Crystals that contain indium compared by band gap and mean nearest-neighbour distance

For 9 crystals that contain indium, the band gap and mean nearest-neighbour distance were computed at the HSE06 level with VASP 6.6.1. The table gives the results.

| crystal | structure | band gap (eV) | mean nearest-neighbour distance (Å) |
|---|---|---|---|
| In2Ag2Te3Se | C2 | 0.959 | 2.71 |
| In2BiP | P-4m2 | 0.000 | 2.68 |
| In4GeBi2Te | I-42m | 0.000 | 2.75 |
| InCuTeS | Cc | 1.116 | 2.45 |
| InAgTeSe | Cc | 0.956 | 2.68 |
| Ga3InS6 | P1 | 2.948 | 2.27 |
| InCdBiTe | R3m | 0.000 | 2.88 |
| Al3InN4 | P3m1 | 2.671 | 1.91 |
| GaInHgTe4 | I-4 | 1.379 | 2.70 |

The mean nearest-neighbour distance is largest for InCdBiTe at 2.88 Å and smallest for Al3InN4 at 1.91 Å. Crystals with a larger band gap mostly have a smaller mean nearest-neighbour distance. In2Ag2Te3Se and In2BiP go against this tendency. In2Ag2Te3Se has the larger band gap (0.959 eV against 0.000 eV), yet its mean nearest-neighbour distance, 2.71 Å, is larger than that of In2BiP, 2.68 Å.